Listed below are 9 films with (001) faces with their work function, density of states near the Fermi level and mean nearest-neighbour distance. These are calculated values, obtained with PBEsol in GPAW.

| crystal | crystal structure | film | work function (eV) | DOS within 0.2 eV of the Fermi level (states/eV per atom) | mean nearest-neighbour distance (Å) |
|---|---|---|---|---|---|
| Au(001) | fcc | 8.3 Å | 5.2 | 0.32 | 2.883 |
| BaSi(001) | Cmcm | 10.2 Å | 2.6 | 0.78 | 2.873 |
| AlMoB(001) | Cmcm | 9.3 Å | 4.4 | 0.44 | 2.141 |
| Rh(001) | – | 9 Å, Rh at the surface | 5.2 | 1.52 | 2.633 |
| GaIn2(001) | I4/mmm | 12.6 Å | 4.2 | 0.40 | 3.079 |
| TaGaAs(001) | C2 | 18.0 Å | 4.2 | 0.51 | 2.588 |
| SrSiP(001) | – | 9 Å, Si at the surface | 4.8 | 0.54 | 2.401 |
| CuSe2(001) | Pa-3 | 12.1 Å | 5.0 | 0.56 | 2.404 |
| Al4Ni3(001) | C2/m | 9.1 Å | 4.5 | 0.54 | 2.379 |

There is no evident connection between the mean nearest-neighbour distance and the density of states near the Fermi level among these crystals. Of the crystals in the table, Rh(001) has the highest density of states near the Fermi level, at 1.52 states/eV per atom, and Au(001) has the lowest density of states near the Fermi level, at 0.32 states/eV per atom.